### Computed density of states near the Fermi level and work function of films with (10-10) faces that contain germanium

We report the density of states near the Fermi level and work function of 8 films with (10-10) faces that contain germanium. Each value was calculated with r2SCAN, as implemented in VASP 6.6.1. The crystal structures had been relaxed with PBEsol before these calculations.

| crystal | crystal structure | film | DOS within 0.2 eV of the Fermi level (states/eV per atom) | work function (eV) |
|---|---|---|---|---|
| Al5Ru3Ge(10-10) | – | 15 Å, Ge at the surface | 0.562 | 4.626 |
| ScAuGe(10-10) | P6_3mc | 3.7 Å | 1.058 | 4.528 |
| Fe5Ge3Sn2(10-10) | – | 7 Å, Sn at the surface | 0.658 | 4.388 |
| MnPdGe(10-10) | P-62m | 4.1 Å | 0.406 | 4.347 |
| Ge3Sn3H2(10-10) | – | 11 Å, H-capped, H at the surface | 0.052 | 4.311 |
| Fe5Ge3Pb2(10-10) | – | 7 Å, Pb at the surface | 0.643 | 4.275 |
| TiWGe(10-10) | P-62m | 6.1 Å | 0.824 | 4.261 |
| ScAgGe(10-10) | P-62m | 3.9 Å | 0.877 | 4.120 |

In this table, the work function and the density of states near the Fermi level vary largely independently of each other. The largest work function in the set belongs to Al5Ru3Ge(10-10), at 4.626 eV, while ScAgGe(10-10) has the smallest work function, at 4.120 eV.